Exercise: comparing density of states near the Fermi level and maximum atomic spin moment across films with (001) faces that contain iron

We start from a table of 9 films with (001) faces that contain iron. The columns give the density of states near the Fermi level and maximum atomic spin moment, which were obtained from PBEsol calculations run in FLEUR. The structures used here were relaxed beforehand with PBE.

| crystal | crystal structure | film | DOS within 0.2 eV of the Fermi level (states/eV per atom) | max. spin moment of an atom (μB) |
|---|---|---|---|---|
| Fe2Co3(001) | I4/mmm | 14.2 Å | 0.704 | 2.72 |
| FeNiCu3(001) | – | 11 Å, Fe at the surface | 0.743 | 2.90 |
| Fe2Ni(001) | I4/mmm | 16.6 Å | 0.915 | 2.83 |
| Fe2Ni2Pt(001) | – | 13 Å, Pt at the surface | 0.951 | 2.84 |
| Fe2Ni3(001) | – | 13 Å, Ni at the surface | 0.983 | 2.73 |
| Fe5Ru2(001) | – | 10 Å, Ru at the surface | 1.005 | 2.51 |
| Mn2Fe3(001) | – | 7 Å, Mn at the surface | 1.069 | 3.45 |
| Fe(001) | – | 7 Å, Fe at the surface | 1.121 | 2.94 |
| Ti2Fe3(001) | – | 7 Å, Ti at the surface | 1.198 | 2.77 |

In this set of crystals, knowing the maximum atomic spin moment tells us little about the density of states near the Fermi level. The maximum atomic spin moment ranges from 2.51 μB for Fe5Ru2(001) up to 3.45 μB for Mn2Fe3(001). A useful pair to look at is Fe2Co3(001) and Fe2Ni3(001). With a maximum atomic spin moment of 2.72 μB and 2.73 μB they are close, yet the density of states near the Fermi level is 0.704 states/eV per atom for Fe2Co3(001) and 0.983 states/eV per atom for Fe2Ni3(001).